### Transverse speed of sound and Young's modulus in crystals that contain nickel, calculated values

The table lists 9 crystals that contain nickel. For each crystal it gives the transverse speed of sound and Young's modulus. All values were calculated with MACE-MPA-0 in MACE 0.3.16.

\begin{tabular}{lrr}
\hline
crystal & transverse speed of sound (km/s) & Young's modulus (GPa) \\
\hline
CoNi3Cu2Sn2 (Pm) & 2.331 & 137 \\
NiCu2Ru (I4/mmm) & 2.562 & 171 \\
NiPd (P4/nmm) & 2.599 & 185 \\
Co4NiCu (Cm) & 3.097 & 222 \\
Co4Ni8PdPt (P2/m) & 3.114 & 254 \\
Ni3PdSi4 (Pm) & 3.294 & 182 \\
ErNi4Ag (F-43m) & 2.531 & 169 \\
FeNi3 (Cu3Au type) & 3.459 & 266 \\
GdNiBi (half-Heusler) & 2.170 & 122 \\
\hline
\end{tabular}

FeNi3 has the highest transverse speed of sound in the table, at 3.459 km/s. GdNiBi has the lowest, at 2.170 km/s. The transverse speed of sound mostly grows with the Young's modulus. A few crystals may break this pattern. Co4NiCu and Ni3PdSi4 go against this tendency. Co4NiCu has the higher Young's modulus, 222 GPa against 182 GPa. Yet its transverse speed of sound is lower, 3.097 km/s against 3.294 km/s. A similar Young's modulus does not mean a similar transverse speed of sound. NiPd and Ni3PdSi4 show this. Their Young's moduli are 185 GPa and 182 GPa, their transverse speeds of sound 2.599 km/s and 3.294 km/s.